For 6 crystals of space group I4/mmm that contain silver, the volume per atom, net spin moment per atom and density of states near the Fermi level were calculated with PBEsol using VASP, and the results are collected in the table below.

| crystal | volume per atom (Å³) | net moment per atom (μB) | DOS within 0.2 eV of the Fermi level (states/eV per atom) |
|---|---|---|---|
| MnAgGe | 15.692 | 1.0 | 0.4 |
| VAg8 | 16.553 | 0.4 | 0.7 |
| TiAg3 | 16.440 | 0.1 | 0.8 |
| Co2Ag | 12.581 | 1.1 | 0.8 |
| CoAg2 | 14.664 | 0.6 | 1.1 |
| Co2NiAg | 11.974 | 1.0 | 1.3 |

Taken as a whole, the table suggests that a smaller net spin moment per atom usually accompanies a larger volume per atom. An exception is MnAgGe compared with CoAg2: although the volume per atom of MnAgGe is larger (15.692 Å³ against 14.664 Å³), its net spin moment per atom is larger (1.0 μB against 0.6 μB). The largest net spin moment per atom in the table belongs to Co2Ag (1.1 μB). The smallest net spin moment per atom belongs to TiAg3 (0.1 μB).